Volume per atom, density of states near the Fermi level and formation energy of crystals of three elements from calculation

The following table gives the volume per atom, density of states near the Fermi level and formation energy for 12 crystals of three elements. These values come from PBEsol calculations carried out in GPAW. The column of mean atomic mass is determined by the formula, not by the calculations.

| crystal | structure | volume per atom (Å³) | DOS within 0.2 eV of the Fermi level (states/eV per atom) | mean atomic mass (u) | formation energy (eV/atom) |
|---|---|---|---|---|---|
| In2BiSb | P2_1/m | 28.25 | 0.27 | 140 | 0.00 |
| Fe2CoAg | Cmmm | 12.64 | 0.58 | 70 | 0.25 |
| TaAl4W | Cmmm | 15.62 | 0.82 | 79 | 0.02 |
| MnGaPt2 | Heusler | 14.50 | 0.51 | 129 | -0.43 |
| AuSbTe2 | R3m | 26.30 | 0.57 | 143 | -0.08 |
| TaNbN2 | P3m1 | 12.80 | 0.25 | 75 | -0.89 |
| Ag3Au3Sn2 | P-6m2 | 18.42 | 0.26 | 144 | -0.08 |
| TiVC2 | Pmmm | 9.68 | 0.55 | 31 | 0.05 |
| Al2CoRh | P4/mmm | 12.33 | 0.36 | 54 | -0.83 |
| TaAl6W | P-6m2 | 15.40 | 0.61 | 66 | -0.04 |
| Ca2Ga3Pb3 | P-4m2 | 24.21 | 0.42 | 114 | -0.31 |
| TiSbO3 | P4mm | 12.81 | 0.35 | 44 | -2.01 |

Crystals with a higher mean atomic mass tend to have a larger volume per atom as well. Compared with TiSbO3, Fe2CoAg has a higher mean atomic mass (70 u against 44 u) but a smaller volume per atom (12.64 Å³ against 12.81 Å³), contrary to the trend. The comparison of MnGaPt2 with TaAl4W gives another counterexample. Of the two, MnGaPt2 has the higher mean atomic mass, 129 u against 79 u. Its volume per atom, however, is smaller than that of TaAl4W, 14.50 Å³ against 15.62 Å³. Separating the 3 crystals that contain antimony from the rest gives a mean volume per atom of 22.45 Å³ for this group and 15.07 Å³ for the remainder.